### Calculated maximum gap near the Fermi level, distance to the site's neighbours and change in volume per atom for point defects in crystals that contain antimony

We calculate the maximum gap near the Fermi level, distance to the site's neighbours and change in volume per atom of 9 point defects in crystals that contain antimony with PBEsol, running VASP 6.6.1, and collect the results in this table.

```
crystal,crystal structure,defect,max. gap near the Fermi level (eV),mean distance to neighbours (Å),change in volume (%)
LiZnSb,half-Heusler,"Si-doped, cell of 24 atoms",0.55,2.54,-3.2
Al2GaSb3,I-4m2,"Ge-doped, cell of 30 atoms",0.63,2.47,-1.5
Sc2Ni2BiSb,R3m,14.3% Se,0.22,2.57,-0.8
Al4Ga2Sb3As3,Cm,11.1% Se,0.46,2.57,-0.8
AlSb,Cmc2_1,"Cd-doped, +0.5% biaxial strain in the (11-20) plane, cell of 32 atoms",0.89,2.76,-0.1
Al3InSb4,P-43m,"Sn-doped, cell of 32 atoms",0.70,2.67,0.0
Y2CoAgSb2,R3m,"Au-doped, cell of 24 atoms",0.44,2.87,0.1
Na3Sb,P6_3/mmc,"Bi-doped, cell of 24 atoms",0.30,3.32,0.9
K2Mg2SbAs,C2/c,"S-doped, cell of 24 atoms",1.09,2.62,1.1
```

At 3.32 Å, the distance to the site's neighbours of Bi-doped Na3Sb is the largest in the table. Ge-doped Al2GaSb3 sits at the other end with 2.47 Å. The change in volume per atom and the distance to the site's neighbours tend to rise together: a larger change in volume per atom usually comes with a larger distance to the site's neighbours. S-doped K2Mg2SbAs and Cd-doped AlSb run against this tendency: S-doped K2Mg2SbAs has the larger change in volume per atom (1.1 % against -0.1 %), yet its distance to the site's neighbours is smaller (2.62 Å against 2.76 Å).